# Calculated band gap on the k-point mesh, formation energy and volume per atom for crystals that contain nickel

The table lists band gap on the k-point mesh, formation energy and volume per atom for 8 crystals that contain nickel, calculated with PBE+U in VASP. A gap below 0.1 eV counts as zero.

\begin{tabular}{lrrr}
\hline
crystal & gap on the k-point mesh (eV) & formation energy (eV/atom) & volume per atom (Å³) \\
\hline
GaNi2PO6 (Cmcm) & 1.8 & -1.91 & 12.44 \\
Sr3NiRhO6 (R-3c) & 0.0 & -2.32 & 13.71 \\
GdTmFe2Ni8 (Pmm2) & 0.0 & -0.24 & 13.79 \\
Na3NiAgO3 (Cc) & 1.6 & -1.15 & 15.40 \\
Ba2SrNi2O5 (Immm) & 1.6 & -2.17 & 16.10 \\
K2Ni2O3F2 (C2/m) & 1.5 & -1.67 & 17.18 \\
K4Fe2NiO6 (C2/m) & 2.2 & -1.55 & 17.54 \\
KBaNiO3 (Cmce) & 2.0 & -1.87 & 17.76 \\
\hline
\end{tabular}

No clear relation between volume per atom and formation energy appears in this table. GdTmFe2Ni8 has the highest formation energy in the table, −0.24 eV/atom, and Sr3NiRhO6 the lowest, −2.32 eV/atom.